## Band gap, electron affinity and ionisation energy of films that contain indium: calculated values

This table holds calculated band gap, electron affinity and ionisation energy for 10 films that contain indium. The calculations used LDA and were run in SIESTA. For the structures, I used the result of a relaxation with PBEsol done before these runs.

```
crystal	crystal structure	film	band gap (eV)	electron affinity (eV)	ionisation energy (eV)
InF3(11-20)	R-3c	8.1 Å	2.78	6.92	9.705
GaInO3(0001)	R-3	9.4 Å	1.93	4.83	6.759
MgGaInO4(11-20)	R3m	8.4 Å	1.75	4.45	6.206
Al3In2AsP4(11-20)	R3m	6.0 Å	0.49	4.98	5.471
Ga4InP5(11-20)	R3m	5.9 Å	0.37	5.04	5.410
Al3In2SbAs4(11-20)	R3m	6.3 Å	0.34	4.90	5.241
In3AsN2(100)	Imm2	7.5 Å	0.64	4.50	5.132
AlGaIn2Sb4(11-20)	P3m1	6.7 Å	0.56	4.46	5.016
InSb(110)	zinc blende	9.2 Å	0.75	3.92	4.665
Ga3In2Sb5(11-20)	R3m	8.9 Å	0.65	4.01	4.662
```

- In this set, InF3(11-20) has the largest electron affinity and InSb(110) the smallest electron affinity, with values of 6.92 eV and 3.92 eV.
- The electron affinity and the ionisation energy tend to move together in this set: crystals with a larger electron affinity usually have a higher ionisation energy.
- Against this trend, Ga4InP5(11-20) has an ionisation energy of 5.410 eV, which is lower than the 6.759 eV of GaInO3(0001), although its electron affinity of 5.04 eV is larger than the 4.83 eV of GaInO3(0001).
- I split the table into the 4 crystals that contain antimony and the others. The mean electron affinity is 4.32 eV in the first group and 5.12 eV in the second.